# Crystals of space group R-3m: minimum optical phonon frequency and transverse speed of sound

For 8 crystals of space group R-3m, the minimum optical phonon frequency and transverse speed of sound are given in the following table. The values were obtained from calculations with PBEsol in the unnamed code.

| crystal | min. optical phonon at Γ (cm⁻¹) | transverse speed of sound (km/s) |
|---|---|---|
| Cs4ZrHfI12 | 12.9 | 1.09 |
| Cs4HfGeCl12 | 25.2 | 1.28 |
| Cu5Pt3 | 67.8 | 2.22 |
| Ir3Sn2S2 | -35.0 | 2.38 |
| Al4CoIr2 | 73.8 | 2.87 |
| Ta2CS | 155.7 | 2.88 |
| Ta2BP | 131.6 | 3.31 |
| Ta2Al3Co | 106.3 | 3.51 |

In general, the transverse speed of sound tends to be higher where the minimum optical phonon frequency is higher. This is a tendency, not a strict rule. The trend does not hold everywhere. Compared with Ir3Sn2S2, Cs4HfGeCl12 has a higher minimum optical phonon frequency (25.2 cm⁻¹ against -35.0 cm⁻¹), but its transverse speed of sound is lower (1.28 km/s against 2.38 km/s). When the mean transverse speed of sound is taken separately, 3.23 km/s is obtained for the 3 crystals that contain tantalum and 1.97 km/s for the others. By convention, imaginary phonon frequencies are listed here as negative numbers. If one of them appears, it is concluded that the structure is not stable in the form given.